The table lists the maximum shift of a host atom and defect formation energy of 18 point defects in crystals that contain mercury, calculated with MACE-MPA-0 in MACE 0.3.16.

```
crystal        crystal structure                                                                         defect  max. shift of a host atom (Å)  defect formation energy (eV)
Li3Mg3Hg2                  P-6m2                                            Li-on-Mg antisite, cell of 24 atoms                          0.068                         −0.21
Ba2Ca2Cu3HgO8             P4/mmm                                     Cu vacancy (site 2 of 2), cell of 31 atoms                          0.106                          1.19
KHgSb                   P6_3/mmc                                                   Hg vacancy, cell of 23 atoms                          0.159                          0.44
Cs2HgO2                   I4/mmm             O vacancy, −2% biaxial strain in the (001) plane, cell of 24 atoms                          0.171                          2.48
Cd2HgSeS2                   P3m1  Se-on-Hg antisite, +1.6% biaxial strain in the (0001) plane, cell of 24 atoms                          0.186                          1.43
Cd3Hg2S5                     R3m                               S-on-Hg antisite (site 1 of 2), cell of 30 atoms                          0.186                          1.94
Ba2CuHgO4                 P4/mmm                                              Hg interstitial, cell of 33 atoms                          0.203                          1.50
Hg                        P6/mmm                                    Hg vacancy (14-fold site), cell of 26 atoms                          0.203                          0.06
ZnCd2Hg3Te6                 P3m1                                     Hg vacancy (site 3 of 3), cell of 35 atoms                          0.270                          0.76
Cu2HgSnS4                  I-42m                                             S-on-Sn antisite, cell of 32 atoms                          0.300                          2.52
Hg3Te2S                     P3m1                                    Hg vacancy (next to 4 Te), cell of 23 atoms                          0.302                          0.67
Zn3Hg2Se3S2                  R3m                            Hg vacancy (next to 3 S and 1 Se), cell of 29 atoms                          0.334                          1.45
Hg2SeS                      P3m1    Hg-on-Se antisite, −3% biaxial strain in the (0001) plane, cell of 36 atoms                          0.381                          1.40
ZnHgO2                      P3m1                                      O vacancy (1-fold site), cell of 35 atoms                          0.434                          0.53
Ba2ZnHgO4                 P4/mmm            Hg vacancy, +2% biaxial strain in the (001) plane, cell of 31 atoms                          0.437                          1.44
Zn3Hg2S5                     R3m                                               H interstitial, cell of 31 atoms                          0.847                          0.76
Mg4ZnHgSe2S4                  Cm                                     Mg vacancy (site 3 of 4), cell of 23 atoms                          0.867                          4.34
Na6HgSb                    P-6m2                              Sb-on-Na antisite (site 2 of 2), cell of 24 atoms                          1.161                         −0.96
```

Of the crystals listed, the Mg vacancy in Mg4ZnHgSe2S4 had the highest defect formation energy (4.34 eV) and the Sb-on-Na antisite in Na6HgSb the lowest (−0.96 eV). Within this set of crystals, the maximum shift of a host atom showed no clear dependence on the defect formation energy. The 4 crystals that contain selenium had a mean defect formation energy of 2.15 eV, compared with 0.94 eV for the others.